Here you will find 9 crystals of three elements together with their Poisson's ratio and product of resistivity and mean free path. Every value comes from an r2SCAN calculation run in the unnamed plane-wave code.

| crystal | structure | Poisson's ratio | resistivity × mean free path (×10⁻¹⁶ Ω m²) |
|---|---|---|---|
| TiNbMo2 | Cmmm | 0.3585 | 6.8 |
| CuIrW2 | Pmm2 | 0.3387 | 9.9 |
| Ti2RuMo | P4/mmm | 0.3274 | 6.9 |
| Ti2CuRu | P4/mmm | 0.3261 | 9.2 |
| TiAlIr | I4mm | 0.2951 | 15.0 |
| TiTaAl2 | P4/mmm | 0.2669 | 10.4 |
| VWC2 | Pmm2 | 0.2575 | 7.7 |
| Al3CuPt | P3m1 | 0.2557 | 16.8 |
| WMoC | I4_1md | 0.2510 | 11.9 |

There is a general trend in the table for the product of resistivity and mean free path to be smaller where the Poisson's ratio is higher. One exception is CuIrW2. Its Poisson's ratio is higher than that of VWC2 (0.3387 against 0.2575), yet its product of resistivity and mean free path is larger (9.9 ×10⁻¹⁶ Ω m² against 7.7 ×10⁻¹⁶ Ω m²). Similar Poisson's ratio does not guarantee similar product of resistivity and mean free path: VWC2 has 0.2575 and 7.7 ×10⁻¹⁶ Ω m², while Al3CuPt has 0.2557 and 16.8 ×10⁻¹⁶ Ω m². The mean Poisson's ratio is 0.3148 for the 5 crystals that contain titanium and 0.2757 for all the others.